### Calculated elastic constant C33 and elastic constant C44 for crystals that contain hafnium

For 9 crystals that contain hafnium we calculated the elastic constant C33 and elastic constant C44 with PET-OMat-S, using UPET, and the results are collected in the following table.

| crystal | C33 (GPa) | C44 (GPa) |
|---|---|---|
| ZrHfZn6 (I4mm) | 113.47 | 62 |
| HfCd2GeO6 (R3) | 201.18 | 79 |
| HfTiCu2Ge2 (I4mm) | 239.30 | 58 |
| HfFe4Mo (P6_3mc) | 255.53 | 52 |
| HfSe (NiAs type) | 256.10 | 128 |
| HfCoWSi2 (I-4m2) | 299.64 | 32 |
| HfV2SiO8 (I-4) | 324.78 | 38 |
| HfNbAl3C4 (P-6m2) | 325.61 | 157 |
| Zr2Hf2CN3 (P-6m2) | 473.18 | 71 |

Sorting by elastic constant C33 leaves the elastic constant C44 without a clear pattern. A similar elastic constant C33 does not mean a similar elastic constant C44: HfFe4Mo has 255.53 GPa and HfSe has 256.10 GPa, but their elastic constants C44 are 52 GPa and 128 GPa. HfNbAl3C4 has the highest elastic constant C44 here, 157 GPa, while HfCoWSi2 has the lowest elastic constant C44, 32 GPa.